A table of films that contain mercury with their band gap and mean nearest-neighbour distance

The table below listed the band gap and mean nearest-neighbour distance of 12 films that contain mercury, all calculated with LDA in CP2K.

| crystal | crystal structure | film | band gap (eV) | mean nearest-neighbour distance (Å) |
|---|---|---|---|---|
| HgSO4(100) | Pmn2_1 | 6.6 Å | 1.61 | 1.608 |
| HgZnTe2(11-20) | R3m | 6.7 Å | 1.23 | 2.627 |
| Zn5Cd3Hg2O10(11-20) | – | 8 Å, Hg at the surface | 1.03 | 1.955 |
| Hg2TeS(11-20) | R3m | 6.6 Å | 0.81 | 2.554 |
| LaHg2(11-20) | P6/mmm | 12.5 Å | 0.00 | 3.011 |
| In2TlHg(11-20) | – | 7 Å, Tl at the surface | 0.00 | 3.006 |
| Mg2ZnHgO4(110) | – | 8 Å, Hg at the surface | 0.00 | 2.083 |
| In2AgHg(11-20) | – | 7 Å, Ag at the surface | 0.00 | 2.770 |
| In2HgPb(11-20) | – | 7 Å, Pb at the surface | 0.00 | 2.976 |
| InHg(11-20) | – | 7 Å, Hg at the surface | 0.00 | 2.945 |
| HgGeSb2(11-20) | R3m | 9.0 Å | 0.00 | 2.633 |
| La3Cu4Hg2(11-20) | – | 8 Å, Cu at the surface | 0.00 | 2.708 |

Of all entries, LaHg2(11-20) had the largest mean nearest-neighbour distance (3.011 Å) and HgSO4(100) the smallest mean nearest-neighbour distance (1.608 Å). When the crystals were compared by mean nearest-neighbour distance and by band gap, a larger mean nearest-neighbour distance was mostly matched by a smaller band gap. One exception was HgZnTe2(11-20). Its mean nearest-neighbour distance of 2.627 Å was larger than the 2.083 Å of Mg2ZnHgO4(110), but its band gap of 1.23 eV was larger than the 0.00 eV of Mg2ZnHgO4(110). The crystals HgZnTe2(11-20) and HgGeSb2(11-20) had nearly the same mean nearest-neighbour distance, 2.627 Å and 2.633 Å, but clearly different band gaps, 1.23 eV and 0.00 eV.